## Calculated electron affinity and minimum direct gap of films that contain gallium

Given below are electron affinity and minimum direct gap of 7 films that contain gallium, as calculated with r2SCAN using GPAW. A separate PBEsol relaxation preceded these calculations.

| crystal | crystal structure | film | electron affinity (eV) | minimum direct gap (eV) |
|---|---|---|---|---|
| GaAlAs2(11-20) | R3m | 4.0 Å | 3.7 | 2.2 |
| GaInP2(11-20) | P3m1 | 4.0 Å | 3.7 | 2.2 |
| Al2GaIn2P5(010) | Cm | 7.9 Å | 4.1 | 1.9 |
| GaP(110) | zinc blende | 15.4 Å | 4.2 | 2.0 |
| Al2GaInP4(010) | Cm | 9.8 Å | 4.4 | 1.6 |
| Ga2AsP(100) | Pmn2_1 | 5.9 Å | 4.9 | 0.5 |
| AlGaS3(100) | C2/m | 22.7 Å | 5.3 | 1.2 |

A larger minimum direct gap mostly goes with a smaller electron affinity here. Against this trend, the electron affinity of GaP(110) (4.2 eV) is larger than that of Al2GaIn2P5(010) (4.1 eV), even though the minimum direct gap of GaP(110) (2.0 eV) is larger than that of Al2GaIn2P5(010) (1.9 eV).